### Screening crystals of four elements by density and mean nearest-neighbour distance

The table below lists the density and mean nearest-neighbour distance of 11 crystals of four elements, calculated with PBE in VASP 6.6.1. The mean atomic mass column needs no calculation, since it is fixed by the formula of each crystal. The densities here are likely slightly too low, because PBE usually gives volumes slightly larger than measured. These results say nothing about whether each crystal can be made, and some of them exist only on paper.

\begin{tabular}{lrrrr}
\hline
crystal & structure & density (g/cm³) & mean atomic mass (u) & mean nearest-neighbour distance (Å) \\
\hline
ZrTiSi2Ge2 & P2 & 5.75 & 56.75 & 2.657 \\
Si10GeSn8C & P1 & 4.42 & 65.76 & 2.376 \\
Sc2CdSi2O8 & P-3c1 & 3.38 & 29.73 & 1.743 \\
TaVCN & Cm & 10.49 & 64.48 & 2.129 \\
ZrHfGe2O8 & P422 & 7.16 & 45.25 & 1.876 \\
MnFe3CoPd3 & P-4m2 & 9.18 & 75.08 & 2.604 \\
NaZn2CuH6 & Fm-3m & 3.97 & 22.33 & 1.950 \\
Li2HClO & Pnma & 1.46 & 13.27 & 1.644 \\
CaLiAlAu & F-43m & 5.94 & 67.74 & 2.908 \\
Na2TaSbO6 & P2\_1/c & 6.18 & 44.47 & 2.075 \\
Hf3Ti2NbN6 & Amm2 & 10.26 & 67.35 & 2.195 \\
\hline
\end{tabular}

- On the whole, the higher the mean atomic mass, the larger the mean nearest-neighbour distance.
- The rule does not hold for every pair. Although Hf3Ti2NbN6 has the higher mean atomic mass (67.35 u, compared with 56.75 u for ZrTiSi2Ge2), its mean nearest-neighbour distance of 2.195 Å is smaller than the 2.657 Å of ZrTiSi2Ge2.
- The mean nearest-neighbour distance ranges from 1.644 Å for Li2HClO to 2.908 Å for CaLiAlAu.